Computed mean nearest-neighbour distance and electron affinity across films that contain sulfur

Calculated with PBEsol in GPAW 26.7.0, the mean nearest-neighbour distance and electron affinity of 15 films that contain sulfur are collected in the table below.

```
crystal          crystal structure    film  mean nearest-neighbour distance (Å)  electron affinity (eV)
BaNa2S2(11-20)               P-3m1  13.6 Å                               2.8207                    1.93
CdS(10-10)               NiAs type  13.2 Å                               2.6716                    5.15
Ge5Te4S(010)                    Cm   4.1 Å                               2.6529                    4.05
SnPbSeS(11-20)                 R3m   6.3 Å                               2.6383                    4.00
InTlS2(11-20)                 R-3m   3.8 Å                               2.6192                    4.18
Ge3TeSeS(11-20)               P3m1   9.9 Å                               2.5219                    4.20
HgS(110)               zinc blende  16.6 Å                               2.5061                    5.26
AlTlSeS(11-20)                 R3m   5.5 Å                               2.4811                    3.42
GeS(11-20)                     R3m   3.8 Å                               2.4434                    3.95
ZnCd3Se2S2(010)                 Cm   6.2 Å                               2.4212                    3.99
RhSbS(001)                   P2_13   9.0 Å                               2.3870                    4.76
SnS2(110)                    I-42d   7.8 Å                               2.3409                    4.91
ZnS(11-20)                wurtzite   5.7 Å                               2.2638                    3.44
Al2S3(10-11)                  R-3c   5.0 Å                               2.2440                    4.26
CuAsS(010)                    Pnma   3.8 Å                               2.2094                    5.00
```

Of all entries, BaNa2S2(11-20) has the largest mean nearest-neighbour distance at 2.8207 Å, while CuAsS(010) has the smallest at 2.2094 Å. Electron affinity and mean nearest-neighbour distance do not appear to be related in any clear way here.